Reading a table of crystals with the diamond structure: lattice parameter a and density

The lattice parameter a and density of 9 crystals with the diamond structure appear in the table that follows. They come from calculations with r2SCAN, carried out in VASP 6.6.1.

\begin{tabular}{lrr}
\hline
crystal & a (Å) & density (g/cm³) \\
\hline
Bi & 7.2348 & 7.33 \\
C & 3.5624 & 3.54 \\
Mg & 6.8706 & 1.00 \\
Ru & 5.4196 & 8.43 \\
Fe & 4.8022 & 6.70 \\
Tc & 5.5027 & 7.70 \\
Rh & 5.4691 & 8.36 \\
W & 5.8044 & 12.49 \\
Al & 6.0207 & 1.64 \\
\hline
\end{tabular}

The density does not follow the lattice parameter a in any obvious way here.